For 11 crystals of space group P3m1 that contain selenium, the density, mean nearest-neighbour distance and formation energy were calculated with r2SCAN+D3(BJ). The calculations were done in VASP. The table shows the results. Calculations of this kind do not show whether all of these crystals can be made. Some of them exist only on paper.

<table>
<tr><th>crystal</th><th>density (g/cm³)</th><th>mean nearest-neighbour distance (Å)</th><th>formation energy (eV/atom)</th></tr>
<tr><td>MoSnSeS3</td><td>5.2</td><td>2.52</td><td>−0.51</td></tr>
<tr><td>HfPtSe3S</td><td>7.8</td><td>2.54</td><td>−1.08</td></tr>
<tr><td>GeSnSeS3</td><td>4.6</td><td>2.52</td><td>−0.37</td></tr>
<tr><td>Ga3In5Se8</td><td>5.3</td><td>2.58</td><td>−0.64</td></tr>
<tr><td>Cd5HgSe3S3</td><td>5.6</td><td>2.57</td><td>−0.67</td></tr>
<tr><td>NbSn3Se3S5</td><td>5.1</td><td>2.62</td><td>−0.42</td></tr>
<tr><td>Zr2TeSe3</td><td>5.6</td><td>2.74</td><td>−1.29</td></tr>
<tr><td>Ge2SeS3</td><td>4.3</td><td>2.43</td><td>−0.29</td></tr>
<tr><td>TiWSe3S</td><td>6.8</td><td>2.50</td><td>−0.95</td></tr>
<tr><td>NbWSe2S2</td><td>6.9</td><td>2.49</td><td>−0.93</td></tr>
<tr><td>NbRe3Se3S5</td><td>7.5</td><td>2.45</td><td>−0.52</td></tr>
</table>

The highest density in the table belongs to HfPtSe3S (7.8 g/cm³). The lowest density belongs to Ge2SeS3 (4.3 g/cm³). The columns for formation energy and density show a trend. The density mostly decreases as the formation energy increases.

The trend does not hold for NbRe3Se3S5 and Zr2TeSe3. NbRe3Se3S5 has a formation energy of −0.52 eV/atom, while Zr2TeSe3 has −1.29 eV/atom. However, NbRe3Se3S5 has a density of 7.5 g/cm³, which is higher than the 5.6 g/cm³ of Zr2TeSe3. In formation energy, MoSnSeS3 and NbRe3Se3S5 are very close, at −0.51 eV/atom and −0.52 eV/atom. In density, they are far apart, at 5.2 g/cm³ and 7.5 g/cm³. I split the table into two groups. The 3 crystals that contain tin have a mean density of 5.0 g/cm³. For the rest, the mean is 6.2 g/cm³.